Calculations with PBEsol, performed in VASP, provide the elastic constant C44 and Debye temperature of the 13 crystals that contain tantalum tabulated below.

```
crystal                   C44 (GPa)  elastic Debye temperature (K)
TaNbTe8 (P422)                11.08                         182.50
Ta2NbC3 (P-3m1)              266.23                         628.76
KTaS3 (cubic perovskite)      32.76                         367.19
TiTa2W2C5 (I4/mmm)           169.61                         598.70
TaNbRu6 (P4/mmm)             190.61                         464.50
NaLaTa2O6 (Fm-3m)             41.01                         431.51
Ta3In (P4/mmm)               103.61                         292.63
TaAl5 (P6_322)                79.85                         462.47
TaV2 (cubic Laves)            35.83                         268.62
TaRh2Ir (P4/mmm)             228.38                         455.31
Ta3Si (Pm-3n)                 64.18                         316.62
TaAl3Rh2 (P4mm)              127.38                         392.48
TaRh3 (Cu3Au type)           210.04                         473.13
```

Among the entries, Ta2NbC3 has the highest elastic constant C44, at 266.23 GPa, and TaNbTe8 has the lowest elastic constant C44, at 11.08 GPa. The data suggest that Debye temperature and elastic constant C44 are linked, in the sense that a higher elastic constant C44 is mostly found together with a higher Debye temperature. Against this tendency, TiTa2W2C5 has a higher Debye temperature than TaRh2Ir (598.70 K and 455.31 K) but a lower elastic constant C44 (169.61 GPa and 228.38 GPa). The comparison between NaLaTa2O6 and Ta3In yields an additional exception, since NaLaTa2O6 combines the higher Debye temperature (431.51 K versus 292.63 K) with an elastic constant C44 that is lower than that of Ta3In (41.01 GPa versus 103.61 GPa). With a Debye temperature of 462.47 K, TaAl5 is nearly matched by TaRh2Ir (455.31 K) in this respect, yet the elastic constant C44 differs markedly, being 79.85 GPa for TaAl5 and 228.38 GPa for TaRh2Ir. Separating out the 3 crystals that contain rhodium gives a mean elastic constant C44 of 188.60 GPa for this subset and 99.48 GPa for the others.